# Crystals that contain antimony: calculated effective hole mass, heat capacity at 300 K and bulk modulus

The effective hole mass, heat capacity at 300 K and bulk modulus shown below for 8 crystals that contain antimony were calculated with PBEsol, with every run done in VASP.

| crystal | structure | hole mass (mₑ) | isobaric heat capacity at 300 K (J/(K·mol of atoms)) | bulk modulus (GPa) |
|---|---|---|---|---|
| Na3Sb | Fm-3m | 0.149 | 26 | 22.6 |
| Ca3Sb2 | P-3m1 | 0.263 | 25 | 36.1 |
| BaSrMg4Sb4 | C2/m | 0.220 | 24 | 40.1 |
| Li2CuSb | F-43m | 0.137 | 23 | 58.9 |
| AlSb | zinc blende | 0.174 | 23 | 53.9 |
| Al4SbAs3 | P3m1 | 0.261 | 22 | 66.0 |
| B3Sb2As | Imm2 | 0.214 | 18 | 115.5 |
| B3SbAs2 | Imm2 | 0.226 | 18 | 126.9 |

On the whole, the higher the bulk modulus, the lower the heat capacity at 300 K. At the two ends of the bulk modulus range stand B3SbAs2, at the top with 126.9 GPa, and Na3Sb, at the bottom with 22.6 GPa.